Density of states near the Fermi level and work function of films that contain niobium

For 13 films that contain niobium, the density of states near the Fermi level and work function were obtained from rev-vdW-DF2 calculations carried out with CP2K, and the results are collected in the following table. Before the calculations, the structures were relaxed with PBE.

| crystal | crystal structure | film | DOS within 0.2 eV of the Fermi level (states/eV per atom) | work function (eV) |
|---|---|---|---|---|
| TaNbTc2(110) | – | 9 Å, Ta at the surface | 0.81 | 4.856 |
| NbWSi4(100) | C2/m | 4.0 Å | 0.92 | 4.557 |
| TaNbN2(100) | Imm2 | 8.9 Å | 0.54 | 4.494 |
| TiNbP2(100) | Imm2 | 6.6 Å | 0.98 | 4.781 |
| Ta2NbV2C5(010) | Immm | 6.6 Å | 0.47 | 4.087 |
| TaNb2N3(010) | Amm2 | 8.9 Å | 0.54 | 4.514 |
| Ta2NbSi6(001) | C222 | 19.8 Å | 0.58 | 4.561 |
| Nb2MoCN2(11-20) | P-6m2 | 7.4 Å | 0.61 | 4.375 |
| HfNbC2(11-20) | R-3m | 6.4 Å | 0.42 | 3.951 |
| TiTaNb2Tc4(110) | – | 9 Å, Ti at the surface | 0.86 | 4.698 |
| TiNb2CN2(110) | I4mm | 8.8 Å | 0.50 | 3.597 |
| ZrTaNb2Tc4(110) | – | 9 Å, Zr at the surface | 0.95 | 4.630 |
| NbW2Mo(010) | Imm2 | 4.5 Å | 1.25 | 4.688 |

As a rule, those crystals whose work function is larger also have a density of states near the Fermi level that is higher. Not every crystal fits. TaNbTc2(110) has a larger work function than ZrTaNb2Tc4(110) (4.856 eV against 4.630 eV), but a lower density of states near the Fermi level (0.81 states/eV per atom against 0.95 states/eV per atom).